This table covers 9 point defects in crystals that contain indium. Their maximum shift of a host atom and density of states near the Fermi level were calculated with PBE using GPAW.

| crystal | crystal structure | defect | max. shift of a host atom (Å) | DOS within 0.4 eV of the Fermi level (states/eV per atom) |
|---|---|---|---|---|
| AlInB2P4 | R3m | P vacancy (next to 1 Al and 3 B), cell of 31 atoms | 0.946 | 0.131 |
| GaInBiAs | Pmm2 | In-on-Bi antisite, +2.4% biaxial strain in the (100) plane, cell of 32 atoms | 0.384 | 0.203 |
| Sr2GaIn2Pb | P3m1 | Ga interstitial, cell of 25 atoms | 0.853 | 0.375 |
| GaInTe2 | P2/m | In vacancy (site 2 of 2), cell of 23 atoms | 0.256 | 0.377 |
| InPd | P4/mmm | In vacancy, +1% biaxial strain in the (001) plane, cell of 31 atoms | 0.166 | 0.389 |
| Li2InPd | F-43m | Li vacancy (next to 4 In and 4 Li), cell of 31 atoms | 0.156 | 0.405 |
| Nb2InC | P6_3/mmc | In interstitial, cell of 33 atoms | 0.920 | 0.453 |
| Zr2Al3In3 | P-4m2 | In-on-Al antisite (next to 4 Al, 4 In and 4 Zr), cell of 32 atoms | 0.070 | 0.485 |
| Ti4InSbC2 | P-6m2 | Ti-on-Sb antisite, cell of 32 atoms | 0.055 | 0.595 |

A larger maximum shift of a host atom goes, on the whole, with a lower density of states near the Fermi level. Against the trend, the In interstitial in Nb2InC combines a larger maximum shift of a host atom than the In vacancy in GaInTe2 (0.920 Å versus 0.256 Å) with a higher density of states near the Fermi level (0.453 states/eV per atom versus 0.377 states/eV per atom).